Calculated maximum shift of a host atom, outward shift of the neighbours and defect formation energy for point defects in crystals that contain antimony

The table below lists maximum shift of a host atom, outward shift of the neighbours and defect formation energy for 9 point defects in crystals that contain antimony. All values were calculated with MACE-MPA-0 in MACE.

```
crystal     crystal structure                                                                                 defect  max. shift of a host atom (Å)  mean outward shift of neighbours (Å)  defect formation energy (eV)
Ga2SbAs                 P-4m2                                                           Sb vacancy, cell of 31 atoms                           0.68                                -0.558                          1.91
Al4SbAs3                   Cm  Al vacancy (site 4 of 4), +1.2% biaxial strain in the (10-10) plane, cell of 31 atoms                           0.37                                -0.229                          2.38
GeSb2Te3Se                  –                     Ge-on-Te antisite (next to 3 Ge and 3 Sb), sheet, cell of 28 atoms                           0.25                                -0.170                          0.92
ZrTiAl2Sb2               F222                                                    Ti-on-Sb antisite, cell of 36 atoms                           0.35                                -0.064                          0.16
InSb                 wurtzite                                                    In-on-Sb antisite, cell of 36 atoms                           0.05                                -0.035                          1.06
Cu2Sb                  P4/nmm                                                           Sb vacancy, cell of 23 atoms                           0.13                                 0.000                          1.40
Al2SbAs                 P-4m2                                                    Sb-on-As antisite, cell of 32 atoms                           0.16                                 0.156                          0.60
AuSb2                    Pa-3                                                    Sb-on-Au antisite, cell of 24 atoms                           0.19                                 0.185                          1.01
AlGa2SbP2                P3m1                                                    Sb-on-Al antisite, cell of 24 atoms                           0.23                                 0.203                          2.07
```

The largest outward shift of the neighbours belongs to the Sb-on-Al antisite in AlGa2SbP2, with 0.203 Å. The smallest belongs to the Sb vacancy in Ga2SbAs, with -0.558 Å. Crystals with a larger maximum shift of a host atom mostly have a smaller outward shift of the neighbours. It is a tendency, not a strict rule. Compare the Sb-on-Al antisite in AlGa2SbP2 with the In-on-Sb antisite in InSb. The Sb-on-Al antisite in AlGa2SbP2 has the larger maximum shift of a host atom of the two, 0.23 Å against 0.05 Å. Its outward shift of the neighbours is still larger, 0.203 Å against -0.035 Å. Likewise, the Sb-on-Au antisite in AuSb2 and the Sb vacancy in Cu2Sb do not follow it. For maximum shift of a host atom, the Sb-on-Au antisite in AuSb2 comes out at 0.19 Å and the Sb vacancy in Cu2Sb at 0.13 Å, so the Sb-on-Au antisite in AuSb2 has the larger maximum shift of a host atom. For outward shift of the neighbours, the Sb-on-Au antisite in AuSb2 gives 0.185 Å and the Sb vacancy in Cu2Sb gives 0.000 Å, so the outward shift of the neighbours of the Sb-on-Au antisite in AuSb2 is larger. The mean outward shift of the neighbours is -0.210 Å for the 3 crystals that contain arsenic. It is 0.020 Å for all others.

Each defect is neutral. Its energy is for atoms exchanged with the pure elements.